# The Fermi velocity and density of states near the Fermi level of crystals that contain carbon

I ran PBE calculations in FLEUR for 10 crystals that contain carbon, and the table gives the Fermi velocity and density of states near the Fermi level that came out of them. For the structures themselves I relied on a prior relaxation with PBEsol.

```json
[
  {"crystal": "ZrSiCN", "structure": "P4/mmm", "mean Fermi velocity (×10⁵ m/s)": 10.74, "DOS within 0.2 eV of the Fermi level (states/eV per atom)": 0.164},
  {"crystal": "TaNbCN", "structure": "R3m", "mean Fermi velocity (×10⁵ m/s)": 7.79, "DOS within 0.2 eV of the Fermi level (states/eV per atom)": 0.293},
  {"crystal": "HfNbC2", "structure": "P4/mmm", "mean Fermi velocity (×10⁵ m/s)": 7.04, "DOS within 0.2 eV of the Fermi level (states/eV per atom)": 0.296},
  {"crystal": "TiTaCN", "structure": "R3m", "mean Fermi velocity (×10⁵ m/s)": 6.80, "DOS within 0.2 eV of the Fermi level (states/eV per atom)": 0.330},
  {"crystal": "TiTaC2", "structure": "P-4m2", "mean Fermi velocity (×10⁵ m/s)": 5.50, "DOS within 0.2 eV of the Fermi level (states/eV per atom)": 0.353},
  {"crystal": "Mo2SiC", "structure": "P-6m2", "mean Fermi velocity (×10⁵ m/s)": 4.20, "DOS within 0.2 eV of the Fermi level (states/eV per atom)": 0.388},
  {"crystal": "TiVCN", "structure": "R3m", "mean Fermi velocity (×10⁵ m/s)": 4.38, "DOS within 0.2 eV of the Fermi level (states/eV per atom)": 0.412},
  {"crystal": "ZrWC", "structure": "P3m1", "mean Fermi velocity (×10⁵ m/s)": 2.13, "DOS within 0.2 eV of the Fermi level (states/eV per atom)": 0.544},
  {"crystal": "WMoC2", "structure": "R-3m", "mean Fermi velocity (×10⁵ m/s)": 6.20, "DOS within 0.2 eV of the Fermi level (states/eV per atom)": 0.569},
  {"crystal": "HfNbC2", "structure": "P-6m2", "mean Fermi velocity (×10⁵ m/s)": 3.07, "DOS within 0.2 eV of the Fermi level (states/eV per atom)": 0.677}
]
```

Crystals with a higher Fermi velocity mostly have a lower density of states near the Fermi level. WMoC2 and Mo2SiC go against this: with 6.20 ×10⁵ m/s against 4.20 ×10⁵ m/s, WMoC2 has the higher Fermi velocity, while its density of states near the Fermi level (0.569 states/eV per atom) is higher than that of Mo2SiC (0.388 states/eV per atom).

The 4 crystals that contain nitrogen have a mean Fermi velocity of 7.43 ×10⁵ m/s, the others one of 4.69 ×10⁵ m/s. The highest Fermi velocity in the table belongs to ZrSiCN, at 10.74 ×10⁵ m/s, and the lowest to ZrWC, at 2.13 ×10⁵ m/s.